# Work function and density of states near the Fermi level of films with (110) faces that contain silicon

Using SIESTA with PBE, we obtained the work function and density of states near the Fermi level of 17 films with (110) faces that contain silicon, listed in the table below. The crystal structures had been relaxed with PBEsol before these calculations.

```json
[
  {"crystal": "Co3Ru2Si5(110)", "crystal structure": "P4/mmm", "film": "4.1 Å", "work function (eV)": 4.90, "DOS within 0.2 eV of the Fermi level (states/eV per atom)": 0.64},
  {"crystal": "CoNiSi2(110)", "crystal structure": "Pmm2", "film": "8.6 Å", "work function (eV)": 4.75, "DOS within 0.2 eV of the Fermi level (states/eV per atom)": 0.56},
  {"crystal": "CoSi2(110)", "crystal structure": "fluorite", "film": "9.4 Å", "work function (eV)": 4.72, "DOS within 0.2 eV of the Fermi level (states/eV per atom)": 0.56},
  {"crystal": "NiPdSi2(110)", "crystal structure": "P4mm", "film": "6.8 Å", "work function (eV)": 4.71, "DOS within 0.2 eV of the Fermi level (states/eV per atom)": 0.33},
  {"crystal": "W2MoSi6(110)", "crystal structure": "Fmmm", "film": "7.8 Å", "work function (eV)": 4.65, "DOS within 0.2 eV of the Fermi level (states/eV per atom)": 0.43},
  {"crystal": "Ni2SiGe(110)", "crystal structure": "Pmm2", "film": "4.5 Å", "work function (eV)": 4.62, "DOS within 0.2 eV of the Fermi level (states/eV per atom)": 0.39},
  {"crystal": "Ti2Si3Ge(110)", "crystal structure": "C222_1", "film": "11.9 Å", "work function (eV)": 4.59, "DOS within 0.2 eV of the Fermi level (states/eV per atom)": 0.57},
  {"crystal": "Fe3Si(110)", "crystal structure": "Fm-3m", "film": "3.9 Å", "work function (eV)": 4.57, "DOS within 0.2 eV of the Fermi level (states/eV per atom)": 1.08},
  {"crystal": "NiPdSiGe(110)", "crystal structure": "Pmm2", "film": "9.3 Å", "work function (eV)": 4.53, "DOS within 0.2 eV of the Fermi level (states/eV per atom)": 0.27},
  {"crystal": "ZnBeFe2Ni2Si2(110)", "crystal structure": "–", "film": "8 Å, Zn at the surface", "work function (eV)": 4.40, "DOS within 0.2 eV of the Fermi level (states/eV per atom)": 0.58},
  {"crystal": "TiSi(110)", "crystal structure": "rock salt", "film": "10.7 Å", "work function (eV)": 4.21, "DOS within 0.2 eV of the Fermi level (states/eV per atom)": 0.76},
  {"crystal": "WSiGe(110)", "crystal structure": "I4mm", "film": "9.2 Å", "work function (eV)": 4.20, "DOS within 0.2 eV of the Fermi level (states/eV per atom)": 0.57},
  {"crystal": "WSi2(110)", "crystal structure": "I4/mmm", "film": "13.6 Å", "work function (eV)": 4.20, "DOS within 0.2 eV of the Fermi level (states/eV per atom)": 0.42},
  {"crystal": "TiTaSi4(110)", "crystal structure": "F222", "film": "6.2 Å", "work function (eV)": 4.05, "DOS within 0.2 eV of the Fermi level (states/eV per atom)": 0.64},
  {"crystal": "Ta2W3Si10(110)", "crystal structure": "–", "film": "11 Å, Ta at the surface", "work function (eV)": 3.56, "DOS within 0.2 eV of the Fermi level (states/eV per atom)": 0.51},
  {"crystal": "TiSiGe(110)", "crystal structure": "F222", "film": "4.2 Å", "work function (eV)": 3.54, "DOS within 0.2 eV of the Fermi level (states/eV per atom)": 0.47},
  {"crystal": "HfTiSi4(110)", "crystal structure": "F222", "film": "4.2 Å", "work function (eV)": 3.36, "DOS within 0.2 eV of the Fermi level (states/eV per atom)": 0.43}
]
```

Of all entries, Fe3Si(110) has the highest density of states near the Fermi level, 1.08 states/eV per atom, and NiPdSiGe(110) the lowest, 0.27 states/eV per atom. In these data, the work function does not follow the density of states near the Fermi level in any clear way. Averaged over the 5 crystals that contain nickel, the density of states near the Fermi level is 0.43 states/eV per atom. The remaining crystals average 0.59 states/eV per atom.